Calculations with PET-MAD-S 1.6 in UPET 0.3.1 supplied the elastic constant C13 and Young's modulus of the 15 crystals that contain indium shown in the table.

```
crystal	structure	C13 (GPa)	Young's modulus (GPa)
In3SbAsN	P3m1	42.67	57.29
InH2F	P4/mmm	8.84	71.60
Al3Ga4InAs8	P3m1	28.32	94.89
AlGaIn2O6	R3	121.22	236.28
Ga3In2P5	R3m	35.69	102.94
YAl3In2N6	P3m1	80.80	312.96
AlGa2InSb4	P3m1	22.76	66.38
In4As2PN	P-42m	59.26	76.46
AlGa4InN6	P3m1	94.31	248.45
In5TlBi6	P-4m2	32.65	22.04
Ga2InAsN2	P3m1	71.22	128.69
InTlN2	P3m1	76.76	116.29
Ga4InSb3As2	R3m	27.42	74.58
AlGaIn4As6	P3m1	30.28	76.03
GaIn6Sb7	R3m	25.25	55.97
```

Where the elastic constant C13 is higher, the Young's modulus is usually higher too. In3SbAsN has a higher elastic constant C13 than Al3Ga4InAs8 (42.67 GPa against 28.32 GPa), yet its Young's modulus is lower, at 57.29 GPa against 94.89 GPa. AlGaIn2O6 shows the highest elastic constant C13 in the table (121.22 GPa), while InH2F shows the lowest elastic constant C13 (8.84 GPa).